# Crystals that contain manganese: maximum atomic spin moment, degree of spin polarisation near the Fermi level and density of states near the Fermi level

This table contains maximum atomic spin moment, degree of spin polarisation near the Fermi level and density of states near the Fermi level of 7 crystals that contain manganese. The values come from PBE calculations run in CP2K. Relaxation of the structures had been done separately with rev-vdW-DF2. Mean atomic mass is given for reference and is fixed by the formula of each crystal.

```
crystal     structure  mean atomic mass (u)  max. spin moment of an atom (μB)  degree of spin polarisation (%)  DOS within 0.2 eV of the Fermi level (states/eV per atom)
MnPTe3           C2/m                    94                             4.037                             28.2                                                      0.547
Mn2P2Te3S3         Cm                    65                             4.410                             43.9                                                      0.299
MnWP2Br2        P-6m2                    77                             4.777                             33.7                                                      0.365
Mn3GeO4            Cm                    38                             4.594                              3.3                                                      0.366
MnFeSe2         P-4m2                    67                             2.309                             23.2                                                      0.561
MnCrCl6            R3                    40                             3.877                            100.0                                                      0.670
Mn3Te4           R-3m                    96                             3.717                             27.6                                                      0.690
```

The data show a tendency for maximum atomic spin moment to decrease as density of states near the Fermi level increases: entries with a higher density of states near the Fermi level mostly have a smaller maximum atomic spin moment. MnWP2Br2 and Mn2P2Te3S3 do not follow this tendency. MnWP2Br2 has the higher density of states near the Fermi level (0.365 states/eV per atom against 0.299 states/eV per atom), but its maximum atomic spin moment is larger (4.777 μB against 4.410 μB). Separating the 3 crystals that contain phosphorus from the others gives mean densities of states near the Fermi level of 0.404 states/eV per atom and 0.572 states/eV per atom, respectively.